For 6 crystals that contain magnesium, the following table gives the density of states at the Fermi level and density as calculated with PBE in SIESTA 5.4.2.

```
crystal    structure  DOS at the Fermi level (states/eV per atom)  density (g/cm³)
MgCuSe2         P3m1                                          0.6             4.14
MgZn2CuO4      P-42m                                          0.8             4.76
Mg2VBiN4       I-4m2                                          0.4             6.43
Mg2NbBiN4      I-4m2                                          0.1             6.73
Mg2BiSbN4      I-4m2                                          0.2             6.88
Mg2TaBiN4      I-4m2                                          0.1             8.13
```

Crystals with a higher density tend to have a lower density of states at the Fermi level, though the relation is not strict. MgZn2CuO4 and MgCuSe2 go against this tendency: MgZn2CuO4 has the higher density (4.76 g/cm³ against 4.14 g/cm³), yet its density of states at the Fermi level is higher (0.8 states/eV per atom against 0.6 states/eV per atom).